Computed maximum atomic spin moment and maximum gap near the Fermi level for zinc-doped crystals

The values in the table are the maximum atomic spin moment and maximum gap near the Fermi level of 7 zinc-doped crystals, each calculated with HSE06 in the unnamed plane-wave code. Before these calculations, the crystal structures had been relaxed with r2SCAN.

```
crystal    crystal structure                      defect  max. spin moment of an atom (μB)  max. gap near the Fermi level (eV)
MnS                    I-4m2  Zn-doped, cell of 32 atoms                               4.3                               3.336
BiFeO3                   R3c  Zn-doped, cell of 30 atoms                               4.1                               2.389
YGa2N3                  P3m1  Zn-doped, cell of 24 atoms                               0.2                               1.765
In2Si2O7               Fd-3m  Zn-doped, cell of 44 atoms                               0.2                               3.346
Sr2NbAlO6              Fm-3m  Zn-doped, cell of 40 atoms                               0.1                               3.770
Al2O3                    R3m  Zn-doped, cell of 35 atoms                               0.1                               5.388
YScAlInO6                 R3  Zn-doped, cell of 40 atoms                               0.1                               4.310
```

At one end of the range was Zn-doped Al2O3, with a maximum gap near the Fermi level of 5.388 eV. At the other was Zn-doped YGa2N3, with 1.765 eV. Crystals with a larger maximum atomic spin moment mostly had a smaller maximum gap near the Fermi level. The tendency did not hold for Zn-doped MnS and Zn-doped YGa2N3. Although Zn-doped MnS had the larger maximum atomic spin moment, 4.3 μB against 0.2 μB, its maximum gap near the Fermi level was larger (3.336 eV against 1.765 eV). Averaged over the 3 crystals that contain aluminium, the maximum gap near the Fermi level came to 4.489 eV. For the others it was 2.709 eV.